Below are 8 crystals of space group R3m that contain antimony with their density and volume per atom. We computed them with SevenNet-0, using SevenNet. Mean atomic masses come from the formulas, not from the calculations.

```
crystal     density (g/cm³)  volume per atom (Å³)  mean atomic mass (u)
Ti2FeCoSb2              7.3                17.104                  75.7
Ga3SbP4                 4.2                22.569                  56.9
CuSbS2                  4.5                23.203                  62.4
Al2SbP                  3.5                24.780                  51.7
Ga2SbP                  4.9                24.930                  73.0
Ga4Sb3As                5.3                28.413                  89.9
Al3Ga2Sb5               4.6                30.193                  82.9
In2SbP                  5.1                31.383                  95.6
```

Across the table, the volume per atom ranges from 17.104 Å³ for Ti2FeCoSb2 to 31.383 Å³ for In2SbP. Where the volume per atom is larger, the mean atomic mass is usually higher too. Al2SbP is an exception. Its volume per atom is larger than that of Ti2FeCoSb2 (24.780 Å³ against 17.104 Å³), but its mean atomic mass is lower (51.7 u against 75.7 u). Al2SbP and Ga2SbP match closely in volume per atom, at 24.780 Å³ and 24.930 Å³. In mean atomic mass they differ clearly, at 51.7 u and 73.0 u.